This table gives 7 crystals of space group P-4m2 that contain tin and their density, band gap and mean nearest-neighbour distance. All values come from revPBE calculations run in GPAW.

| crystal | density (g/cm³) | band gap (eV) | mean nearest-neighbour distance (Å) |
|---|---|---|---|
| Ge6SnPb5 | 6.57 | 0.0 | 2.7861 |
| SiGe2Sn | 4.63 | 0.0 | 2.5335 |
| Si5Ge6Sn | 4.07 | 0.4 | 2.4705 |
| GeSnO4 | 6.16 | 0.6 | 1.9394 |
| SiSnC2 | 5.31 | 1.2 | 2.0058 |
| HfSnO4 | 8.42 | 1.8 | 2.0604 |
| ZrSnO4 | 6.33 | 1.8 | 2.0546 |

The table holds 4 crystals that contain germanium. The mean band gap is 0.2 eV for these and 1.6 eV for the rest. Most crystals with a larger band gap show a smaller mean nearest-neighbour distance. Compare HfSnO4 and GeSnO4. The band gap is 1.8 eV for HfSnO4 and 0.6 eV for GeSnO4. The mean nearest-neighbour distance is 2.0604 Å for HfSnO4 and 1.9394 Å for GeSnO4. So HfSnO4 has the larger band gap but the larger mean nearest-neighbour distance. Band gaps calculated with revPBE are usually smaller than measured ones.